Below are 6 films with (110) faces. Their work function and density of states near the Fermi level were computed at the PBE level with GPAW 26.7.0.

```json
[
  {"crystal": "AgPb(110)", "crystal structure": "–", "film": "13 Å, Ag at the surface", "work function (eV)": 3.93, "DOS within 0.2 eV of the Fermi level (states/eV per atom)": 0.40},
  {"crystal": "CuSnP2(110)", "crystal structure": "I-42d", "film": "3.9 Å", "work function (eV)": 5.22, "DOS within 0.2 eV of the Fermi level (states/eV per atom)": 0.62},
  {"crystal": "FeCu3(110)", "crystal structure": "P4/mmm", "film": "5.4 Å", "work function (eV)": 4.46, "DOS within 0.2 eV of the Fermi level (states/eV per atom)": 0.75},
  {"crystal": "V3W2(110)", "crystal structure": "–", "film": "11 Å, W at the surface", "work function (eV)": 5.02, "DOS within 0.2 eV of the Fermi level (states/eV per atom)": 1.09},
  {"crystal": "TiNb2CN2(110)", "crystal structure": "I4mm", "film": "6.6 Å", "work function (eV)": 3.12, "DOS within 0.2 eV of the Fermi level (states/eV per atom)": 0.44},
  {"crystal": "SrHg(110)", "crystal structure": "–", "film": "8 Å, Sr at the surface", "work function (eV)": 2.82, "DOS within 0.2 eV of the Fermi level (states/eV per atom)": 0.92}
]
```

Now we compare the work function with the density of states near the Fermi level. In this table, no clear relation between them can be seen. For V3W2(110) the density of states near the Fermi level is 1.09 states/eV per atom, the highest value in the table. For AgPb(110) it is 0.40 states/eV per atom, the lowest value.